We look at the volume per atom and band gap of 10 crystals that contain rubidium. The numbers are calculated, not measured. The method is PBEsol, and the program is SIESTA. The mean atomic mass follows from the formula, not from the calculations.

| crystal | structure | volume per atom (Å³) | mean atomic mass (u) | band gap (eV) |
|---|---|---|---|---|
| RbInBr4 | P2_1/c | 33.0 | 86.7 | 1.73 |
| RbCoF3 | P4/mmm | 13.6 | 40.3 | 0.00 |
| CsRbBi2F8 | P2/m | 18.9 | 65.7 | 4.42 |
| Rb2TaAgS4 | Fddd | 28.8 | 73.5 | 2.52 |
| Rb2WCl6 | Fm-3m | 26.6 | 63.1 | 0.00 |
| RbSrLaWO6 | F-43m | 15.6 | 59.2 | 2.43 |
| RbSrLaMoO6 | F-43m | 15.5 | 50.4 | 1.79 |
| Rb2LaAgCl6 | Fm-3m | 31.7 | 63.0 | 3.54 |
| RbBiF4 | R-3m | 18.2 | 61.7 | 4.51 |
| Rb2PtTe2 | Immm | 33.6 | 124.2 | 0.75 |

Crystals with a larger volume per atom mostly have a higher mean atomic mass as well. This is a tendency, not a strict rule. Compare Rb2LaAgCl6 with CsRbBi2F8. The volume per atom of Rb2LaAgCl6 is larger, 31.7 Å³ against 18.9 Å³. But the mean atomic mass of Rb2LaAgCl6 is lower, 63.0 u against 65.7 u. Of all crystals in the table, Rb2PtTe2 has the largest volume per atom, at 33.6 Å³. The smallest volume per atom belongs to RbCoF3, at 13.6 Å³. Among the crystals that contain fluorine, 3 in all, the mean volume per atom is 16.9 Å³. Among the remaining ones it is 26.4 Å³.